## Table of mean nearest-neighbour distance and density for crystals of space group Pmmm

The following table holds calculated values of the mean nearest-neighbour distance and density for 9 crystals of space group Pmmm. The calculations were done with PBEsol in VASP 6.6.1. The mean atomic mass is listed for reference. It follows from the formula and is not a result of the calculations.

```json
[
  {"crystal": "NiPdPtRu", "mean nearest-neighbour distance (Å)": 2.660, "density (g/cm³)": 14.32, "mean atomic mass (u)": 115},
  {"crystal": "CoCuAgSn", "mean nearest-neighbour distance (Å)": 2.633, "density (g/cm³)": 10.00, "mean atomic mass (u)": 87},
  {"crystal": "CoCu3", "mean nearest-neighbour distance (Å)": 2.454, "density (g/cm³)": 9.32, "mean atomic mass (u)": 62},
  {"crystal": "Fe6Co5Pd", "mean nearest-neighbour distance (Å)": 2.427, "density (g/cm³)": 8.95, "mean atomic mass (u)": 61},
  {"crystal": "ZrTa2NbSi4", "mean nearest-neighbour distance (Å)": 2.602, "density (g/cm³)": 8.59, "mean atomic mass (u)": 82},
  {"crystal": "HfTi2GeO8", "mean nearest-neighbour distance (Å)": 1.948, "density (g/cm³)": 6.14, "mean atomic mass (u)": 40},
  {"crystal": "In4SeSO4", "mean nearest-neighbour distance (Å)": 2.257, "density (g/cm³)": 6.06, "mean atomic mass (u)": 63},
  {"crystal": "Sc4GaInN6", "mean nearest-neighbour distance (Å)": 2.209, "density (g/cm³)": 5.55, "mean atomic mass (u)": 37},
  {"crystal": "SrCaTiSnO6", "mean nearest-neighbour distance (Å)": 2.117, "density (g/cm³)": 5.22, "mean atomic mass (u)": 39}
]
```

The density and the mean nearest-neighbour distance broadly rise together: the crystals with a higher density mostly have a larger mean nearest-neighbour distance. This does not hold for HfTi2GeO8 and Sc4GaInN6. The density of HfTi2GeO8 is higher (6.14 g/cm³ against 5.55 g/cm³), but its mean nearest-neighbour distance is smaller, at 1.948 Å against 2.209 Å. A mean density of 5.81 g/cm³ is found for the 3 crystals that contain oxygen, compared with 9.46 g/cm³ for the rest.